The table lists effective electron mass and effective hole mass for 9 crystals of space group R3m that contain selenium. All values were calculated with PBEsol in VASP 6.6.1.

| crystal | electron mass (mₑ) | hole mass (mₑ) |
|---|---|---|
| LiSbSeO | 0.37 | 0.6 |
| Mg4CdSe2S3 | 0.21 | 0.6 |
| Mg4HgSe2S3 | 0.14 | 0.3 |
| CdSnSe2 | 0.14 | 0.7 |
| Zn7Se3S4 | 0.14 | 0.4 |
| Zn4Te2SeS | 0.09 | 0.2 |
| ZnCd4Se2S3 | 0.08 | 0.2 |
| Zn4TeSe3 | 0.08 | 0.2 |
| Cd4Te3Se | 0.04 | 0.1 |

CdSnSe2 has the largest effective hole mass, at 0.7 mₑ. Cd4Te3Se has the smallest, at 0.1 mₑ. Crystals with a larger effective electron mass mostly have a larger effective hole mass as well. LiSbSeO and CdSnSe2 are one exception. The effective electron mass of LiSbSeO is larger (0.37 mₑ against 0.14 mₑ). But its effective hole mass is smaller (0.6 mₑ against 0.7 mₑ). Consider the 3 crystals that contain tellurium. On average their effective hole mass is 0.2 mₑ. The remaining crystals average 0.5 mₑ.